The table below lists the mean nearest-neighbour distance and phonon-limited resistivity at 300 K of 9 crystals that contain rhodium, all calculated with r2SCAN in the unnamed code.

| crystal | structure | mean nearest-neighbour distance (Å) | resistivity from phonons at 300 K (μΩ cm) |
|---|---|---|---|
| Ta2Al3Rh | P6_3/mmc | 2.618 | 39.7 |
| PtRh | P4/mmm | 2.736 | 7.3 |
| In2Rh | antifluorite | 2.737 | 7.9 |
| Cu3Rh | Cmmm | 2.572 | 8.5 |
| Al4CoNi2Rh | Pmmm | 2.481 | 10.3 |
| PdRh2 | Immm | 2.685 | 11.9 |
| NbPtRh2 | P4/mmm | 2.746 | 17.8 |
| RhRu | P4/nmm | 2.665 | 8.9 |
| LaRh2Ge2 | I4/mmm | 2.622 | 22.1 |

If the crystals are sorted by mean nearest-neighbour distance, their phonon-limited resistivity at 300 K shows no clear pattern. The phonon-limited resistivity at 300 K ranges from 7.3 μΩ cm for PtRh to 39.7 μΩ cm for Ta2Al3Rh. Although the mean nearest-neighbour distance is almost equal for Ta2Al3Rh (2.618 Å) and LaRh2Ge2 (2.622 Å), the phonon-limited resistivity at 300 K differs markedly, 39.7 μΩ cm against 22.1 μΩ cm.